# Table of formation energy, net spin moment per atom and volume per atom: crystals of space group Cm

For 9 crystals of space group Cm, the formation energy, net spin moment per atom and volume per atom were calculated with PBE, using VASP. The values are collected below. The mean atomic mass needs no calculation of the crystal. It is fixed by the chemical formula.

| crystal | formation energy (eV/atom) | net moment per atom (μB) | mean atomic mass (u) | volume per atom (Å³) |
|---|---|---|---|---|
| Cs6Cr2O5 | -1.26 | 0.3 | 75.5 | 27.15 |
| NaSr2MnAs3 | -0.74 | 0.1 | 68.3 | 26.01 |
| Fe4IrPb7 | 0.28 | 0.0 | 155.5 | 22.86 |
| MnGa12W2 | -0.02 | 0.0 | 84.0 | 16.17 |
| V5W5Si6 | -0.39 | 0.0 | 83.9 | 13.95 |
| MgMnGe2N4 | 0.01 | 0.6 | 35.1 | 13.58 |
| MnFePt | -0.02 | 0.0 | 102.0 | 13.29 |
| MgCo5O6 | -0.99 | 1.2 | 34.6 | 11.86 |
| CoNiRh5B3 | -0.24 | 0.2 | 66.5 | 11.09 |

In most cases a crystal whose mean atomic mass is higher than another's has a net spin moment per atom that is smaller. This does not hold for Cs6Cr2O5 against NaSr2MnAs3. With 75.5 u its mean atomic mass is higher than the 68.3 u of NaSr2MnAs3, but its net spin moment per atom is larger: 0.3 μB compared with 0.1 μB.